### Comparing formation energy and band gap across crystals that contain caesium

I calculated the formation energy and band gap of 12 crystals that contain caesium with PBEsol. The program used was GPAW. The results are collected in the table. Unlike the other values, the mean atomic mass is not a result of the calculations. It is taken from the formula.

| crystal | structure | mean atomic mass (u) | formation energy (eV/atom) | band gap (eV) |
|---|---|---|---|---|
| Cs2PtC2 | P-3m1 | 97.0 | -0.04 | 1.165 |
| Cs2Rb2NCl | Pm | 81.0 | -0.30 | 0.000 |
| Cs3RbAu7Sn2 | R3m | 161.6 | -0.32 | 0.000 |
| CsY2AsC | P4mm | 79.5 | -0.33 | 0.314 |
| CsMg4AsN2 | P4/mmm | 41.6 | -0.43 | 0.354 |
| Cs2GePbI4Br2 | I4/mmm | 121.3 | -1.19 | 0.682 |
| CsKTlAgCl6 | P4/nmm | 69.7 | -1.26 | 0.000 |
| CsNaSn2Cl6 | P4/mmm | 60.6 | -1.35 | 0.523 |
| CsKPb2Cl6 | P4/mmm | 79.9 | -1.50 | 1.770 |
| CsCdCl3 | R-3m | 70.3 | -1.56 | 2.958 |
| Cs4IClF2 | P4/mnc | 91.5 | -2.18 | 3.783 |
| Cs2SnPbF6 | P4/mmm | 70.6 | -2.46 | 1.754 |

In most cases, a larger band gap goes with a lower formation energy. Comparing Cs2PtC2 and CsKTlAgCl6 shows an exception. The band gap is larger for Cs2PtC2 (1.165 eV) than for CsKTlAgCl6 (0.000 eV). The formation energy, however, is higher for Cs2PtC2 (-0.04 eV/atom) than for CsKTlAgCl6 (-1.26 eV/atom).